Below are the transverse speed of sound, density and Poisson's ratio of 7 crystals of space group Pnma. All values come from PBE calculations run in the unnamed plane-wave code.

| crystal | transverse speed of sound (km/s) | density (g/cm³) | Poisson's ratio |
|---|---|---|---|
| ScHO2 | 4.24 | 3.206 | 0.26 |
| AlHO2 | 5.79 | 3.281 | 0.19 |
| SrMgO2 | 3.26 | 4.215 | 0.22 |
| CrHO2 | 4.47 | 4.253 | 0.24 |
| GaHO2 | 3.80 | 4.990 | 0.26 |
| SrZnO2 | 3.04 | 5.409 | 0.27 |
| YCoO3 | 3.87 | 6.209 | 0.30 |

Ranked by density, YCoO3 stands at the top with 6.209 g/cm³ and ScHO2 at the bottom with 3.206 g/cm³. With some exceptions, the crystals whose Poisson's ratio is higher also show a higher density. For ScHO2 and SrMgO2, things go the other way: ScHO2 leads in Poisson's ratio with 0.26 against 0.22, but its density is lower, at 3.206 g/cm³ compared with 4.215 g/cm³. The 4 crystals that contain hydrogen have a mean density of 3.933 g/cm³, and the others one of 5.278 g/cm³.